Listed here are 8 sheets that contain sulfur together with their band gap, layer spacing, interlayer binding energy and mean nearest-neighbour distance. The values come from LDA calculations run in CP2K 2026.2.

| crystal | form | band gap (eV) | layer spacing (Å) | binding energy of the two layers (J/m²) | mean nearest-neighbour distance (Å) |
|---|---|---|---|---|---|
| ScGaS3 | parallel, S over Ga | 0.0 | 8.87 | 0.234 | 2.317 |
| Ga2SeS | turned 180°, Se over S | 1.8 | 8.41 | 0.077 | 2.376 |
| MoS2 | turned 180°, S over S | 1.5 | 6.58 | 0.187 | 2.386 |
| ZrS2 | turned 180°, S over S | 0.8 | 6.15 | 0.165 | 2.528 |
| SnS2 | turned 180°, S over Sn | 1.3 | 5.65 | 0.219 | 2.553 |
| In2SeS | turned 180°, S over Se | 1.2 | 8.88 | 0.077 | 2.563 |
| GaSbSe2S | parallel, Se over Se | 0.4 | 8.87 | 0.238 | 2.607 |
| GeSb2S4 | parallel, S over a deeper S | 0.0 | 12.14 | 0.307 | 2.628 |

As a rule, the band gap is smaller where the interlayer binding energy is higher, though the trend is not strict. One exception is MoS2. Its interlayer binding energy of 0.187 J/m² is higher than the 0.077 J/m² of In2SeS, but its band gap, 1.5 eV, is larger than that of In2SeS, 1.2 eV. SnS2 and ZrS2 also run against the tendency: SnS2 has the higher interlayer binding energy (0.219 J/m² against 0.165 J/m²), yet its band gap is larger (1.3 eV against 0.8 eV).